### Crystals that contain carbon, density and mean nearest-neighbour distance

For 9 crystals that contain carbon I ran PET-OMAD-S calculations in UPET to get the density and mean nearest-neighbour distance. The values are in the table.

| crystal | density (g/cm³) | mean nearest-neighbour distance (Å) |
|---|---|---|
| TaNbCN (Cm) | 11.366 | 2.22 |
| LuAlHgC2 (P-4m2) | 8.862 | 2.33 |
| SiPbC2 (P-4m2) | 7.823 | 2.01 |
| Ti3TaNb2C6 (P2/m) | 7.708 | 2.16 |
| Ti6CN5 (C2/m) | 5.451 | 2.09 |
| Si5GeSnC5 (R3) | 4.303 | 1.95 |
| Ti2AlC (R-3m) | 4.096 | 2.29 |
| TiSiC2 (P-4m2) | 3.563 | 1.94 |
| MgCN2 (P6_3/mmc) | 2.464 | 1.47 |

I see a tendency for the density to be higher where the mean nearest-neighbour distance is larger. One exception is Ti2AlC: its mean nearest-neighbour distance is larger than that of SiPbC2 (2.29 Å against 2.01 Å), yet its density is lower (4.096 g/cm³ against 7.823 g/cm³).